**Calculated density, band gap and volume per atom for crystals of space group Imm2**

Here we look at 10 crystals of space group Imm2. Their density, band gap and volume per atom were calculated with rVV10 in the unnamed code and are given in the table.

\begin{tabular}{lrrr}
\hline
crystal & density (g/cm³) & band gap (eV) & volume per atom (Å³) \\
\hline
Nb3MoS8 & 4.418 & 0.00 & 19.8 \\
WMo3Te8 & 7.765 & 0.72 & 26.6 \\
WMo3Se8 & 7.152 & 0.81 & 21.3 \\
B2AsN & 3.292 & 0.00 & 13.9 \\
MgCd2Pb3O6 & 7.256 & 0.24 & 18.4 \\
W2TeSe3 & 8.894 & 0.89 & 22.8 \\
B3SbN4 & 3.170 & 0.00 & 13.8 \\
TaMo3S8 & 5.321 & 0.00 & 18.9 \\
WMo3S8 & 5.430 & 0.84 & 18.6 \\
ReMo3S8 & 5.472 & 0.00 & 18.5 \\
\hline
\end{tabular}

The series WMo3S8 0.84 eV, WMo3Se8 0.81 eV, WMo3Te8 0.72 eV swaps one element for the next one down its group, and each step lowers the band gap. Crystals with a larger band gap mostly have a higher density as well. WMo3S8 and MgCd2Pb3O6 go against this. Although WMo3S8 has the larger band gap of the two, 0.84 eV against 0.24 eV, its density is lower, 5.430 g/cm³ against 7.256 g/cm³. The mean band gap is 0.81 eV for the 4 crystals that contain tungsten and 0.04 eV for those that do not.